Maximum zone-centre phonon frequency without LO shift, lattice parameter a and band gap of crystals of space group Cmmm that contain oxygen

Using CP2K at the LDA level, we have calculated the maximum zone-centre phonon frequency without LO shift, lattice parameter a and band gap of 9 crystals of space group Cmmm that contain oxygen, and the table below sets them side by side.

```
crystal,"max. phonon at Γ, no LO shift (cm⁻¹)",a (Å),band gap (eV)
VCdO3,876.4,5.15,0.0
TiSiO4,872.1,6.18,1.0
SnSiO4,843.1,6.18,2.4
GaMoO4,835.5,6.42,0.0
ZrGeO4,801.9,6.47,1.3
MoGeO4,801.4,6.42,0.0
InMoO4,794.8,6.63,0.0
GeSnO4,792.4,6.35,1.2
CaZnO2,587.1,7.76,1.6
```

- The maximum zone-centre phonon frequency without LO shift ranges from 587.1 cm⁻¹ for CaZnO2 up to 876.4 cm⁻¹ for VCdO3.
- On the whole, crystals with a larger lattice parameter a tend to have a lower maximum zone-centre phonon frequency without LO shift, although the trend is not without exceptions.
- ZrGeO4 is one case that doesn't fit. Its lattice parameter a of 6.47 Å is larger than the 6.35 Å of GeSnO4. Its maximum zone-centre phonon frequency without LO shift of 801.9 cm⁻¹ is higher than the 792.4 cm⁻¹ of GeSnO4.